We used the unnamed code with PBE+D3(BJ) to calculate the minimum direct gap, formation energy and bulk modulus of 11 crystals of four elements. The table shows the values.

```
crystal	structure	minimum direct gap (eV)	formation energy (eV/atom)	bulk modulus (GPa)
In6Te2Se3S	Cm	0.3	-0.422	25.4
ZnBeTeSe	Pmm2	1.4	-0.297	27.0
Sb2As2Te3S3	C2/m	0.2	-0.142	37.8
Ge2SnSe3S3	P31m	0.7	-0.295	38.0
Ti2Cd2P3Cl3	C2/m	0.6	-0.652	38.0
BiSbTe2S	R3m	0.5	-0.231	40.2
WMoTe2Se2	P-6m2	0.5	-0.346	53.2
ZrHfSi2O8	C2/m	2.7	-2.913	66.3
BiSbN2F2	C2/c	2.0	-0.715	66.6
Ba2LaNbO6	C2/m	3.3	-3.095	124.0
Ba2ScNbO6	Fm-3m	2.8	-3.212	152.3
```

Crystals with a larger minimum direct gap mostly have a lower formation energy. Compare Ge2SnSe3S3 and In6Te2Se3S. The minimum direct gap is 0.7 eV for Ge2SnSe3S3 and 0.3 eV for In6Te2Se3S. The formation energy of Ge2SnSe3S3, -0.295 eV/atom, is nevertheless higher than that of In6Te2Se3S, -0.422 eV/atom.

ZnBeTeSe and Ti2Cd2P3Cl3 likewise depart from the trend. Of the two, ZnBeTeSe has the larger minimum direct gap (1.4 eV and 0.6 eV). The formation energy of ZnBeTeSe (-0.297 eV/atom) is nonetheless higher than that of Ti2Cd2P3Cl3 (-0.652 eV/atom). Of all entries, Sb2As2Te3S3 has the highest formation energy (-0.142 eV/atom). Ba2ScNbO6 has the lowest (-3.212 eV/atom).